### Electron affinity and ionisation energy: results for films with (11-20) faces that contain antimony

Calculations with PBE in PySCF 2.15.1 gave electron affinity and ionisation energy for 6 films with (11-20) faces that contain antimony, as tabulated below. Structural relaxation was done separately, with PBEsol, before these runs.

| crystal | crystal structure | film | electron affinity (eV) | ionisation energy (eV) |
|---|---|---|---|---|
| AlInSbP(11-20) | R3m | 4.2 Å | 3.627 | 5.341 |
| TaGe2Sb(11-20) | R3m | 3.7 Å | 4.286 | 4.786 |
| AlIn2Sb2As(11-20) | P3m1 | 6.6 Å | 4.530 | 4.762 |
| Sb(11-20) | R-3m | 6.5 Å | 4.502 | 4.578 |
| BiSb(11-20) | R3m | 11.1 Å | 4.288 | 4.352 |
| BiSbTe(11-20) | P3m1 | 6.6 Å | 3.878 | 4.194 |

Of all entries, AlIn2Sb2As(11-20) shows the largest electron affinity and AlInSbP(11-20) the smallest: 4.530 eV against 3.627 eV. Electron affinity does not follow ionisation energy in any clear way across this table.